**Table of Young's modulus and density of states near the Fermi level for crystals of two elements**

The table lists Young's modulus and density of states near the Fermi level for 18 crystals of two elements, calculated with r2SCAN in VASP 6.6.1.

\begin{tabular}{lrrr}
\hline
crystal & structure & Young's modulus (GPa) & DOS within 0.2 eV of the Fermi level (states/eV per atom) \\
\hline
Si3Pb & Fmm2 & 87.91 & 0.04 \\
Si3Sn & P3m1 & 126.91 & 0.06 \\
Ag2Te & Cmce & 34.44 & 0.06 \\
HfB2 & P6/mmm & 574.52 & 0.10 \\
SnTe & NiAs type & 52.96 & 0.15 \\
TiOs & CsCl type & 370.20 & 0.18 \\
HfSi & Cmcm & 249.55 & 0.24 \\
Pt3Pb & Cu3Au type & 130.00 & 0.26 \\
InCu3 & Cu3Au type & 109.98 & 0.27 \\
AgPb & CsCl type & 17.98 & 0.33 \\
AlFe3 & Cu3Au type & 120.36 & 0.39 \\
LaAu3 & P4/mmm & 35.12 & 0.40 \\
Zr3Pd5 & P4/mmm & 135.28 & 0.48 \\
CaCd3 & Cu3Au type & 44.22 & 0.54 \\
TiSi & NiAs type & 126.88 & 0.54 \\
TaW & CsCl type & 181.63 & 0.71 \\
PtRu3 & Cu3Au type & 502.25 & 0.97 \\
AuRh3 & Cu3Au type & 233.20 & 1.98 \\
\hline
\end{tabular}

No clear relation between Young's modulus and density of states near the Fermi level shows in this table. The Young's modulus of HfB2, 574.52 GPa, is the highest in the table. That of AgPb, 17.98 GPa, is the lowest.